# Selected crystals of space group Pmn2_1 that contain phosphorus and their calculated minimum direct gap, formation energy and lattice parameter a

This table gives calculated values of the minimum direct gap, formation energy and lattice parameter a for 6 crystals of space group Pmn2_1 that contain phosphorus. The calculations used SCAN and were carried out in VASP. The mean atomic mass requires no calculation of the crystal, since it is fixed by the chemical formula.

\begin{tabular}{lrrrr}
\hline
crystal & mean atomic mass (u) & minimum direct gap (eV) & formation energy (eV/atom) & a (Å) \\
\hline
In2AsP & 83.88 & 0.441 & -0.318 & 4.2357 \\
GaInAsP & 72.61 & 0.794 & -0.356 & 4.0435 \\
AlInAsP & 61.92 & 1.701 & -0.485 & 4.0868 \\
Ga2AsP & 61.34 & 1.143 & -0.400 & 3.9122 \\
InBAsP & 57.88 & 0.483 & -0.067 & 3.7052 \\
Al2AsP & 39.96 & 2.018 & -0.663 & 3.9278 \\
\hline
\end{tabular}

In general, the mean atomic mass tends to be higher where the lattice parameter a is larger. A counterexample is provided by AlInAsP and GaInAsP. With a lattice parameter a of 4.0868 Å, AlInAsP exceeds the 4.0435 Å of GaInAsP in this respect, yet its mean atomic mass is lower: 61.92 u, as opposed to 72.61 u for GaInAsP. Descending one group of the periodic table in a single element gives the series Al2AsP 3.9278 Å, Ga2AsP 3.9122 Å, In2AsP 4.2357 Å, along which the lattice parameter a shows no uniform trend. The lattice parameter a ranges from 3.7052 Å for InBAsP to 4.2357 Å for In2AsP.